**Surface energy and mean nearest-neighbour distance of films with (001) faces**

Here we report the surface energy and mean nearest-neighbour distance for 8 films with (001) faces, all calculated with CHGNet 0.3.0 using the chgnet package.

| crystal | crystal structure | film | surface energy (J/m²) | mean nearest-neighbour distance (Å) |
|---|---|---|---|---|
| Cs2Se(001) | Pnma | 5.3 Å | 0.0 | 3.496 |
| In(001) | I4/mmm | 13.7 Å | 0.1 | 3.198 |
| WSi2(001) | I4/mmm | 15.7 Å | 0.6 | 2.590 |
| RhGe(001) | Pnma | 6.5 Å | 0.8 | 2.482 |
| NiSi(001) | P2_13 | 4.5 Å | 0.7 | 2.276 |
| TiB(001) | Pnma | 6.8 Å | 2.1 | 2.017 |
| FeB(001) | Pnma | 7.9 Å | 1.7 | 1.925 |
| RuO2(001) | rutile | 7.7 Å | 1.2 | 1.895 |

As a rule, though not without exceptions, the surface energy is lower where the mean nearest-neighbour distance is larger. TiB(001) and RuO2(001) run against this tendency: TiB(001) has the larger mean nearest-neighbour distance (2.017 Å against 1.895 Å), yet its surface energy is higher (2.1 J/m² against 1.2 J/m²). Cs2Se(001) shows the lowest surface energy (0.0 J/m²), while TiB(001) shows the highest (2.1 J/m²).